**Table of volume per atom and density for crystals of space group P3m1 that contain oxygen**

Here are 11 crystals of space group P3m1 that contain oxygen with their volume per atom and density. The values come from SevenNet-l3i5 calculations run in SevenNet 0.13.0. Mean atomic mass is listed for reference. It follows from the formula.

| crystal | volume per atom (Å³) | mean atomic mass (u) | density (g/cm³) |
|---|---|---|---|
| BaSrMnSnO6 | 15.45 | 49.46 | 5.32 |
| MgZn2CuO4 | 12.20 | 35.33 | 4.81 |
| La3TiO6 | 14.94 | 56.06 | 6.23 |
| Tl2CO | 18.89 | 109.19 | 9.60 |
| BaTiO3 | 14.17 | 46.64 | 5.46 |
| Hf3SnO8 | 30.30 | 65.18 | 3.57 |
| Ga2CO | 12.82 | 41.86 | 5.42 |
| Mg3BeO4 | 10.99 | 18.24 | 2.76 |
| Mg3CdO4 | 13.40 | 31.17 | 3.86 |
| In2CO | 16.82 | 64.41 | 6.36 |
| Ti3SnO8 | 25.93 | 32.53 | 2.08 |

The largest volume per atom belongs to Hf3SnO8 (30.30 Å³), the smallest to Mg3BeO4 (10.99 Å³). Mean atomic mass and volume per atom tend to move together here. The crystals with a higher mean atomic mass mostly show a larger volume per atom. This does not hold for La3TiO6 and Ti3SnO8, though: the mean atomic mass of La3TiO6 is higher (56.06 u compared with 32.53 u), yet its volume per atom is smaller than that of Ti3SnO8 (14.94 Å³ compared with 25.93 Å³). A similar mean atomic mass doesn't mean a similar volume per atom. Hf3SnO8 has 65.18 u and In2CO has 64.41 u, but their volume per atom comes out at 30.30 Å³ and 16.82 Å³.